I calculated the elastic constant C33, elastic constant C44 and Young's modulus of 12 crystals of four elements with MACE-MPA-0+D3(BJ) in MACE, and the table below lists the results.

| crystal | C33 (GPa) | C44 (GPa) | Young's modulus (GPa) |
|---|---|---|---|
| Sc3AlGaN5 (I4mm) | 352 | 145 | 338.25 |
| Y2AlIn2N5 (R-3m) | 344 | 91 | 221.58 |
| Zr2HfSiO8 (I-4) | 320 | 5 | 91.61 |
| Mg2GeSnO6 (R3) | 294 | 103 | 254.24 |
| Ba2YBiO6 (P4/mmm) | 227 | 53 | 164.50 |
| Mg6TeSeO12 (R-3) | 224 | 76 | 189.19 |
| Lu2GaInO6 (P-3m1) | 203 | 53 | 67.54 |
| Pb4BiSb3O14 (R-3m) | 202 | 62 | 149.81 |
| ZnBe3Se3S (R3m) | 168 | 38 | 114.40 |
| YGaPbO4 (I4mm) | 153 | 81 | 165.11 |
| Al2GaIn4P7 (R3m) | 150 | 30 | 91.74 |
| LiAlCd2Te4 (I-42m) | 43 | 19 | 31.46 |

Sc3AlGaN5 has the highest Young's modulus in the table (338.25 GPa), and LiAlCd2Te4 has the lowest Young's modulus (31.46 GPa). Crystals with a higher Young's modulus mostly have a higher elastic constant C44 as well, though not in every case. Compare Al2GaIn4P7 and Lu2GaInO6. The Young's modulus of Al2GaIn4P7 is higher (91.74 GPa against 67.54 GPa), and still its elastic constant C44 is lower (30 GPa against 53 GPa).